Using VASP 6.6.1 at the PBE level, the mean nearest-neighbour distance, density and degree of spin polarisation near the Fermi level were computed for 20 crystals of space group P4mm, and the table below reports them.

```
crystal      mean nearest-neighbour distance (Å)  density (g/cm³)  degree of spin polarisation (%)
FeCo2Ni                                    2.475            8.683                             61.0
Mn2FeCo                                    2.441            8.151                             55.8
VSi2BiS2                                   2.577            5.923                             51.2
Fe2CoNi2Pt5                                2.661           15.367                             49.1
AlCdCoRu                                   2.579            8.573                             47.7
CeTi2Ga2Sb                                 2.790            6.358                             44.9
Zr2HfVN4                                   2.174            8.503                             31.8
SrCaMn2Bi4                                 3.093            7.707                             26.6
La2AlCo2As                                 2.630            6.540                             24.6
Na2Mn2BiAs                                 2.818            5.208                             23.0
TiCoCuPt                                   2.573           11.271                             22.9
Al2CoPtRu2                                 2.550           10.444                             18.9
MnCu3Sb2                                   2.653            7.896                             16.9
BaV2C2                                     2.155            4.817                              9.6
Ti3CoRuMo                                  2.650            7.590                              7.0
Co3Ni3Ru2                                  2.532            9.847                              5.8
MnAl4CoNi4                                 2.493            6.281                              4.3
SrV2C2                                     2.119            4.186                              3.8
TaCoPtRu                                   2.623           15.271                              2.6
Al2CuPtRu2                                 2.576           10.327                              1.9
```

The mean nearest-neighbour distance gives little indication of the density here, since the two do not follow each other in any clear way. Because PBE usually gives slightly larger volumes than measured, the densities obtained with it are slightly too low. It should be kept in mind that these results do not show whether the crystals can all be made, as some are purely theoretical.